## Results for crystals that contain lanthanum: elastic constant C11 and volume per atom

We calculated the elastic constant C11 and volume per atom of 12 crystals that contain lanthanum with PET-OMAD-S, using UPET. The results are collected in the table. Calculations of this kind do not show whether all of these crystals can be made, and some of them exist only on paper.

```
crystal             C11 (GPa)  volume per atom (Å³)
La2ZnNiSe6 (R-3)          109                 21.76
LaMgAg2 (Heusler)          63                 23.32
La2Sc2Si3 (P-6m2)          63                 27.97
LiLa2Rh2 (P4/mbm)          79                 22.23
La2Y2Si3 (P-6m2)           73                 30.50
La2AgPtGe2 (P-6m2)        164                 22.45
LaRu2As2 (I4/mmm)         226                 18.31
LiLaGe (P6_3mc)            98                 22.42
LaNi2B2C (I4/mmm)         256                 11.44
LaScPb (I4/mmm)           101                 29.19
La2Sb (I4/mmm)             57                 31.71
LaB6 (Pm-3m)              279                 10.33
```

The volume per atom ranges from 10.33 Å³ for LaB6 to 31.71 Å³ for La2Sb. In most cases, the crystals with a higher elastic constant C11 are those with a smaller volume per atom. One exception is La2AgPtGe2. Its elastic constant C11 is higher than that of LiLa2Rh2 (164 GPa against 79 GPa), and still its volume per atom, at 22.45 Å³, is larger than that of LiLa2Rh2, at 22.23 Å³. We also find the tendency broken for LaScPb relative to LaMgAg2. Even though the elastic constant C11 of LaScPb is higher (101 GPa, against 63 GPa for LaMgAg2), the computed volume per atom of LaScPb, 29.19 Å³, is larger than the 23.32 Å³ obtained for LaMgAg2.